For this exercise, the volume per atom, elastic constant C12 and elastic constant C44 of 15 crystals with the antifluorite structure were calculated with PBEsol, using Quantum ESPRESSO 7.5, and collected in the table below.

| crystal | volume per atom (Å³) | C12 (GPa) | C44 (GPa) |
|---|---|---|---|
| Rb2Se | 41.844 | 10 | 6.2 |
| Na2S | 22.955 | 17 | 17.7 |
| Li2Se | 17.525 | 19 | 28.6 |
| Li2S | 15.072 | 20 | 34.2 |
| In2Sn | 29.305 | 39 | 9.8 |
| Cd2C | 16.184 | 52 | 23.4 |
| Al2Cu | 15.580 | 72 | 66.8 |
| Al2Co | 14.640 | 87 | 49.7 |
| In2Pt | 21.361 | 90 | 32.8 |
| Al2Ru | 16.355 | 106 | 42.5 |
| Al2Pt | 17.050 | 115 | 46.5 |
| Cu2C | 9.872 | 121 | 50.9 |
| Rh2P | 13.752 | 121 | 55.4 |
| Ir2P | 14.112 | 143 | 52.5 |
| Ir2Sb | 18.026 | 170 | 63.5 |

Of all entries, Al2Cu had the highest elastic constant C44 (66.8 GPa) and Rb2Se the lowest elastic constant C44 (6.2 GPa). Crystals with a higher elastic constant C44 mostly had a higher elastic constant C12 as well, though the tendency was not strict.

For Al2Cu compared with Al2Pt, the tendency was reversed. The elastic constant C44 was 66.8 GPa against 46.5 GPa, while the elastic constant C12 was 72 GPa against 115 GPa, so Al2Cu had the higher elastic constant C44 and still the lower elastic constant C12. We also recorded an exception for Li2Se against In2Sn. With elastic constant C44 values of 28.6 GPa and 9.8 GPa, Li2Se was the one with the higher elastic constant C44, but its elastic constant C12 (19 GPa) was lower than that of In2Sn (39 GPa). We split the table into the 4 crystals that contain aluminium and the others. The mean elastic constant C44 was 51.4 GPa for the first group and 34.1 GPa for the second.